The defect formation energy and gap between filled and empty levels of selected point defects in crystals that contain selenium, as calculated

This data set lists the defect formation energy and gap between filled and empty levels of 12 point defects in crystals that contain selenium, all calculated with PBE+D3(BJ) in Quantum ESPRESSO.

```
crystal      crystal structure                                             defect  defect formation energy (eV)  gap between filled and empty levels (eV)
Al2SeS                   P-6m2                  Se interstitial, cell of 33 atoms                          -0.2                                       1.1
Sb2SeSI2                Pmn2_1                  Li interstitial, cell of 25 atoms                          -0.8                                       0.0
Sb2TeSeS                   R3m                 Te-on-S antisite, cell of 35 atoms                           0.4                                       0.4
Bi2Te2Se                   R3m                Te-on-Se antisite, cell of 35 atoms                           0.3                                       0.3
SeS2                        C2                 S-on-Se antisite, cell of 24 atoms                           0.0                                       1.3
Sb6Te5Se4                   Cm  Sb-on-Te antisite (site 4 of 5), cell of 30 atoms                           0.5                                       0.0
Bi2Sb2Se3S3                R3m         Se vacancy (site 2 of 3), cell of 29 atoms                           1.8                                       0.4
BiSb3Te3Se3                R3m                  Se interstitial, cell of 31 atoms                           1.5                                       0.1
SbSeI                     Pnma                 Se-on-I antisite, cell of 24 atoms                           1.7                                       0.0
GaInTeSe                 P-6m2                       Se vacancy, cell of 31 atoms                           2.5                                       0.2
In2SeS                    P3m1   S-on-Se antisite (site 2 of 2), cell of 32 atoms                          -0.3                                       0.5
GaInSeS                    R3m                        S vacancy, cell of 27 atoms                           3.4                                       0.5
```

Taken together, the 6 crystals in the table that contain antimony reach a mean gap between filled and empty levels of 0.2 eV, while the others average 0.7 eV. In this table, the defect formation energy and the gap between filled and empty levels show no clear relation to each other.

All defects are neutral, and their energies refer to atoms exchanged with the pure elements.